**Computed density of states near the Fermi level and mean nearest-neighbour distance of films with (100) faces that contain tin**

The table covers 9 films with (100) faces that contain tin. Their density of states near the Fermi level and mean nearest-neighbour distance were not measured but calculated, using PBEsol as implemented in VASP 6.6.1.

```
crystal           crystal structure                     film  DOS within 0.2 eV of the Fermi level (states/eV per atom)  mean nearest-neighbour distance (Å)
CuSnO2(100)                  P4/nmm                    5.7 Å                                                       0.40                               2.0240
Pt4Si2GeSn(100)                   –  10 Å, Sn at the surface                                                       0.25                               2.4567
Pt6Si3GeSn2(100)                  –   7 Å, Sn at the surface                                                       0.34                               2.4661
Sr2CdSnP2(100)                    –   9 Å, Cd at the surface                                                       0.44                               2.5929
Sr2SnSbP2(100)                    –   9 Å, Sb at the surface                                                       0.45                               2.6374
PdSn(100)                      Pnma                    9.1 Å                                                       0.42                               2.6669
Tl2NiSnTe4(100)               I-42m                    8.4 Å                                                       0.77                               2.7419
Ge2Sn3Sb5(100)                    –  15 Å, Ge at the surface                                                       0.49                               2.9320
Sn(100)                           –   9 Å, Sn at the surface                                                       0.49                               3.0009
```

The density of states near the Fermi level ranged from 0.25 states/eV per atom for Pt4Si2GeSn(100) to 0.77 states/eV per atom for Tl2NiSnTe4(100). Where the mean nearest-neighbour distance was larger, the density of states near the Fermi level was mostly higher too. Sn(100) and Tl2NiSnTe4(100) did not fit this. The mean nearest-neighbour distance of Sn(100) was larger (3.0009 Å against 2.7419 Å), but its density of states near the Fermi level, 0.49 states/eV per atom, was lower than the 0.77 states/eV per atom of Tl2NiSnTe4(100). The mean density of states near the Fermi level was 0.36 states/eV per atom for the 3 crystals that contain germanium and 0.49 states/eV per atom for the rest.